### Maximum atomic spin moments in a set of crystals of space group P4/mmm

The table below gives the maximum atomic spin moments of 11 crystals of space group P4/mmm, calculated with PBE in VASP. Mean atomic masses are included for reference. They are fixed by the composition and do not come from the calculations.

| crystal | max. spin moment of an atom (μB) | mean atomic mass (u) |
|---|---|---|
| MnZnF4 | 4.6 | 32.7 |
| MnFe2Ni9 | 3.3 | 57.9 |
| MnFeNi6 | 3.3 | 57.9 |
| Ca2MnIn8 | 3.3 | 95.8 |
| La2VMnO6 | 3.1 | 48.0 |
| MgVPI | 2.6 | 58.3 |
| FeCu2PdN | 2.6 | 60.7 |
| NiCuO2 | 1.4 | 38.6 |
| NbVN2 | 0.9 | 43.0 |
| Lu2VAl8 | 0.2 | 56.1 |
| Y2In8Ni | 0.0 | 105.0 |

There is no evident trend linking the mean atomic mass to the maximum atomic spin moment across these entries. It should be borne in mind that some of these crystals exist only on paper, as calculations such as these cannot establish whether each can be made.